## A table of Fermi velocity and density of states near the Fermi level for crystals that contain thorium

Each of the 12 crystals that contain thorium in this table has its Fermi velocity and density of states near the Fermi level from a PBEsol calculation run in FLEUR. Before these calculations, the crystal structures were relaxed with r2SCAN.

```
crystal  structure  mean Fermi velocity (×10⁵ m/s)  DOS within 0.2 eV of the Fermi level (states/eV per atom)
ThPb      I4_1/amd                            3.56                                                      1.067
ThAl          Cmcm                            3.42                                                      1.026
ThMn2       I4/mmm                            2.48                                                      1.449
ThSb     CsCl type                            4.00                                                      1.017
ThN      rock salt                            7.13                                                      0.489
ThAs     CsCl type                            4.63                                                      0.825
ThSn     CsCl type                            3.49                                                      1.735
ThAu          Cmcm                            3.14                                                      1.110
ThP      CsCl type                            4.98                                                      0.770
ThFe2       I4/mmm                            2.88                                                      1.247
ThCo2       I4/mmm                            3.19                                                      0.954
ThBi     CsCl type                            3.79                                                      1.096
```

The highest density of states near the Fermi level in the table belongs to ThSn, at 1.735 states/eV per atom, and the lowest density of states near the Fermi level to ThN, at 0.489 states/eV per atom. Where the density of states near the Fermi level is higher, the Fermi velocity is usually lower. The rule does not hold for every pair. ThBi has a higher density of states near the Fermi level than ThCo2 (1.096 states/eV per atom against 0.954 states/eV per atom), yet a higher Fermi velocity (3.79 ×10⁵ m/s against 3.19 ×10⁵ m/s). Replacing one element, step by step, by the one below it in the same group raises the density of states near the Fermi level throughout: ThP 0.770 states/eV per atom, ThAs 0.825 states/eV per atom, ThSb 1.017 states/eV per atom, ThBi 1.096 states/eV per atom.